# The maximum zone-centre phonon frequency without LO shift, volume per atom and minimum optical phonon frequency of crystals of two elements

In the table that follows, 10 crystals of two elements are listed together with their maximum zone-centre phonon frequency without LO shift, volume per atom and minimum optical phonon frequency, as calculated with AM05 in VASP.

```
crystal	structure	max. phonon at Γ, no LO shift (cm⁻¹)	volume per atom (Å³)	min. optical phonon at Γ (cm⁻¹)
InBr	Cmcm	91.94	31.6	18.38
GeSe	R3m	134.61	22.1	82.38
CuAg	Pmmn	208.12	14.2	77.44
Mg2Sn	antifluorite	215.50	25.9	190.41
PtMo	Pmma	229.33	14.8	98.80
CoGe	P2_13	300.73	11.9	146.21
NiSi2	fluorite	336.27	13.0	316.36
Li2S	antifluorite	375.48	15.4	323.67
WO3	ReO3 type	573.70	13.8	-279.50
MgO2	Pa-3	914.28	9.5	219.18
```

The maximum zone-centre phonon frequency without LO shift tends to be lower where the volume per atom is larger. An exception is provided by Li2S and CuAg. The volume per atom is larger for Li2S, at 15.4 Å³ compared with 14.2 Å³, yet the maximum zone-centre phonon frequency without LO shift of Li2S is higher, at 375.48 cm⁻¹ compared with 208.12 cm⁻¹. The largest volume per atom in the table is found for InBr (31.6 Å³), and the smallest volume per atom for MgO2 (9.5 Å³). A negative entry in the table of phonon frequencies is to be read as an imaginary frequency. Where one occurs, the structure is not stable in this form.